## Calculated substitution energy and distance to the site's neighbours of bismuth-doped crystals that contain selenium

The table covers 16 bismuth-doped crystals that contain selenium. Each row gives the substitution energy and distance to the site's neighbours as calculated with PET-OMat-S+D3(BJ) in UPET 0.3.1.

```
crystal      crystal structure                                                                defect  substitution energy (eV)  mean distance to neighbours (Å)
Sb2Te2Se                  R-3m                                            Bi-doped, cell of 35 atoms                     −0.26                           3.0410
WMo3Se7S                  P3m1                                            Bi-doped, cell of 36 atoms                      1.74                           2.8519
WMo3Se3S5                   Pm                                            Bi-doped, cell of 24 atoms                      1.56                           2.8516
GeSnSe3S                  P3m1                                            Bi-doped, cell of 24 atoms                      0.18                           2.8433
W2Mo2Se5S3                P3m1                                            Bi-doped, cell of 36 atoms                      4.72                           2.8150
CdSe                 rock salt                                            Bi-doped, cell of 32 atoms                      2.16                           2.9636
GaSe                       R3m                                            Bi-doped, cell of 28 atoms                      2.00                           2.6853
HfSeS                     P3m1  Bi-doped, +1.5% biaxial strain in the (0001) plane, cell of 27 atoms                      3.52                           2.9427
Hf2Sn2Se5S3                 Pm                                            Bi-doped, cell of 24 atoms                      1.24                           3.0458
Se                      P3_121                                            Bi-doped, cell of 27 atoms                     −0.02                           2.7737
TiSnSeS3                  P3m1                                            Bi-doped, cell of 24 atoms                      1.73                           2.9694
WMo3Te4Se4                P3m1                                            Bi-doped, cell of 36 atoms                      1.08                           2.8416
In2SeS                   P-6m2                                            Bi-doped, cell of 32 atoms                      2.08                           2.8830
Cd4Te3Se                  P3m1                                            Bi-doped, cell of 32 atoms                      1.74                           2.8168
Ga4SnSb2Se               I-42m                                            Bi-doped, cell of 40 atoms                      0.42                           2.7195
ZnCdTeSe                   R3m                                            Bi-doped, cell of 28 atoms                      1.15                           2.9236
```

The substitution energy does not follow the distance to the site's neighbours in any clear way across these crystals.